## Minimum direct gap and ionisation energy of films with (111) faces

For 19 films with (111) faces we calculated minimum direct gap and ionisation energy with PBE, using GPAW 26.7.0, and collected the results in the table.

| crystal | crystal structure | film | minimum direct gap (eV) | ionisation energy (eV) |
|---|---|---|---|---|
| BaF2(111) | fluorite | 10.9 Å | 6.105 | 7.27 |
| Cu2O(111) | Pn-3m | 7.5 Å | 0.537 | 4.87 |
| CaCl2(111) | fluorite | 7.6 Å | 5.272 | 7.38 |
| Ge(111) | diamond | 6.7 Å, H-capped | 0.582 | 4.68 |
| Ca2HF3(111) | – | 13 Å, H at the surface | 4.960 | 5.98 |
| CdF2(111) | fluorite | 6.3 Å | 3.437 | 8.26 |
| Cs2SnI6(111) | Fm-3m | 13.9 Å | 0.486 | 5.72 |
| Li4In2Te3(111) | – | 11 Å, In at the surface | 1.900 | 4.44 |
| SrH2(111) | – | 10 Å, H at the surface | 3.000 | 4.19 |
| SrF2(111) | – | 10 Å, F at the surface | 6.375 | 7.67 |
| Sr3H4Cl2(111) | – | 10 Å, Cl at the surface | 3.401 | 6.44 |
| Si(111) | diamond | 19.0 Å, H-capped | 1.562 | 4.73 |
| Ca2ClF3(111) | – | 13 Å, Cl at the surface | 5.516 | 8.57 |
| Ca2BrF3(111) | – | 13 Å, Br at the surface | 4.308 | 7.51 |
| Cs2PbCl6(111) | Fm-3m | 12.5 Å | 1.584 | 6.95 |
| Sr3H4Br2(111) | – | 10 Å, Br at the surface | 3.337 | 6.65 |
| Li2Te(111) | – | 11 Å, Li at the surface | 3.078 | 4.57 |
| C(111) | diamond | 22.7 Å, H-capped | 2.556 | 3.41 |
| Mg2Sn(111) | antifluorite | 7.9 Å | 1.105 | 3.53 |

In most pairs, the crystal with the higher ionisation energy also has the larger minimum direct gap. An exception appears with Cs2SnI6(111) (ionisation energy 5.72 eV, minimum direct gap 0.486 eV) and C(111) (ionisation energy 3.41 eV, minimum direct gap 2.556 eV): the crystal with the higher ionisation energy, Cs2SnI6(111), has the smaller minimum direct gap. For the 6 crystals that contain fluorine, the mean minimum direct gap is 5.117 eV. For all other crystals it is 2.185 eV.